## Table of formation energy, mean nearest-neighbour distance, Fermi velocity and density of states near the Fermi level for crystals of three elements

Here are 16 crystals of three elements with their formation energy, mean nearest-neighbour distance, Fermi velocity and density of states near the Fermi level. Every value comes from an r2SCAN+D3(BJ) calculation run in the unnamed code.

<table>
<tr><th>crystal</th><th>structure</th><th>formation energy (eV/atom)</th><th>mean nearest-neighbour distance (Å)</th><th>mean Fermi velocity (×10⁵ m/s)</th><th>DOS within 0.2 eV of the Fermi level (states/eV per atom)</th></tr>
<tr><td>Cu2AgPt</td><td>I4/mmm</td><td>-0.058</td><td>2.62</td><td>9.5</td><td>0.251</td></tr>
<tr><td>NbTeS</td><td>R3m</td><td>-0.885</td><td>2.58</td><td>2.0</td><td>0.992</td></tr>
<tr><td>Ti2CuRu</td><td>P4/mmm</td><td>-0.428</td><td>2.63</td><td>3.1</td><td>0.899</td></tr>
<tr><td>TaNbC2</td><td>P4/mmm</td><td>-0.734</td><td>2.22</td><td>9.1</td><td>0.322</td></tr>
<tr><td>Cu2AgAu</td><td>I4/mmm</td><td>0.014</td><td>2.66</td><td>11.8</td><td>0.274</td></tr>
<tr><td>ScAuO2</td><td>P4/mmm</td><td>-1.523</td><td>2.17</td><td>2.6</td><td>0.471</td></tr>
<tr><td>CdSiN2</td><td>P-6m2</td><td>0.630</td><td>2.11</td><td>4.0</td><td>0.384</td></tr>
<tr><td>SnTeS</td><td>R3m</td><td>-0.056</td><td>2.81</td><td>6.0</td><td>0.623</td></tr>
<tr><td>HfTiGe</td><td>R3m</td><td>-0.205</td><td>2.54</td><td>2.5</td><td>0.476</td></tr>
<tr><td>InCuAg2</td><td>P-6m2</td><td>0.142</td><td>2.74</td><td>11.2</td><td>0.246</td></tr>
<tr><td>Ta2CuRu</td><td>Cmmm</td><td>-0.102</td><td>2.73</td><td>5.1</td><td>0.633</td></tr>
<tr><td>InCuPd2</td><td>P-6m2</td><td>-0.160</td><td>2.62</td><td>7.0</td><td>0.369</td></tr>
<tr><td>ZnGeN2</td><td>P-6m2</td><td>0.649</td><td>1.86</td><td>3.5</td><td>0.336</td></tr>
<tr><td>YZrCl2</td><td>R3m</td><td>-1.623</td><td>2.69</td><td>1.1</td><td>0.776</td></tr>
<tr><td>Ta2CuRu</td><td>P4mm</td><td>-0.144</td><td>2.64</td><td>4.3</td><td>0.421</td></tr>
<tr><td>GaCuO2</td><td>I4mm</td><td>-0.931</td><td>1.97</td><td>3.5</td><td>0.473</td></tr>
</table>

Of all the crystals here, Cu2AgAu has the highest Fermi velocity (11.8 ×10⁵ m/s) and YZrCl2 the lowest (1.1 ×10⁵ m/s). A higher Fermi velocity mostly comes with a lower density of states near the Fermi level. The trend does not hold for SnTeS and ZnGeN2. With 6.0 ×10⁵ m/s against 3.5 ×10⁵ m/s, SnTeS is the one whose Fermi velocity is higher, but its density of states near the Fermi level is higher (0.623 states/eV per atom against 0.336 states/eV per atom). Averaged over the 3 crystals that contain silver, the Fermi velocity is 10.8 ×10⁵ m/s. Averaged over all the others, it is 4.1 ×10⁵ m/s.